For 11 films with (110) faces I computed the work function and density of states near the Fermi level with PBEsol in Quantum ESPRESSO 7.5. The table gives the results.

| crystal | crystal structure | film | work function (eV) | DOS within 0.2 eV of the Fermi level (states/eV per atom) |
|---|---|---|---|---|
| Hf4NbC5(110) | I4/mmm | 4.6 Å | 3.221 | 0.246 |
| YCu(110) | CsCl type | 12.1 Å | 3.278 | 0.729 |
| Ti4CO(110) | – | 7 Å, Ti at the surface | 3.341 | 1.254 |
| TiAl(110) | P4/mmm | 6.0 Å | 4.116 | 1.223 |
| ZrAlC2(110) | P4/mmm | 9.1 Å | 4.212 | 0.606 |
| WMoSi4(110) | – | 9 Å, Mo at the surface | 4.339 | 0.467 |
| TiCo2Sn(110) | Heusler | 8.5 Å | 4.352 | 0.802 |
| CoNiSe4(110) | P2/m | 11.6 Å | 4.861 | 0.692 |
| RuSi(110) | CsCl type | 6.2 Å | 4.982 | 0.531 |
| Ni5Pt2W3(110) | – | 9 Å, Pt at the surface | 5.068 | 0.999 |
| CuSe(110) | zinc blende | 3.8 Å | 5.658 | 1.056 |

I find no clear link between the work function and the density of states near the Fermi level in this set. For the 3 crystals that contain titanium, the density of states near the Fermi level averages 1.093 states/eV per atom, while the others average 0.666 states/eV per atom.